Films with (110) faces: ionisation energy and band gap

This table holds ionisation energy and band gap for 10 films with (110) faces, each obtained from PBE+D3 calculations run in GPAW. Before the calculations, each structure was relaxed using PBE.

| crystal | crystal structure | film | ionisation energy (eV) | band gap (eV) |
|---|---|---|---|---|
| MgO(110) | rock salt | 10.5 Å | 4.656 | 2.062 |
| GaP(110) | zinc blende | 9.7 Å | 5.360 | 1.060 |
| GaSb(110) | zinc blende | 8.8 Å | 4.557 | 0.537 |
| InAs(110) | zinc blende | 10.9 Å | 4.761 | 0.640 |
| SnS2(110) | I-42d | 6.5 Å | 6.238 | 1.697 |
| CdTe(110) | zinc blende | 14.0 Å | 5.293 | 1.152 |
| CsKTe3(110) | Cmc2_1 | 20.8 Å | 4.291 | 0.574 |
| Ga5Sb2As3(110) | – | 10 Å, Sb at the surface | 4.477 | 0.379 |
| InCuSe2(110) | I-42d | 8.3 Å | 4.796 | 0.621 |
| GaAs(110) | – | 10 Å, As at the surface | 4.963 | 0.876 |

- SnS2(110) has the highest ionisation energy in the table, 6.238 eV, and CsKTe3(110) the lowest, 4.291 eV.
- Crystals with a larger band gap mostly have a higher ionisation energy as well.
- MgO(110) and GaP(110) go against this: MgO(110) has the larger band gap (2.062 eV against 1.060 eV), yet its ionisation energy is lower, 4.656 eV against 5.360 eV.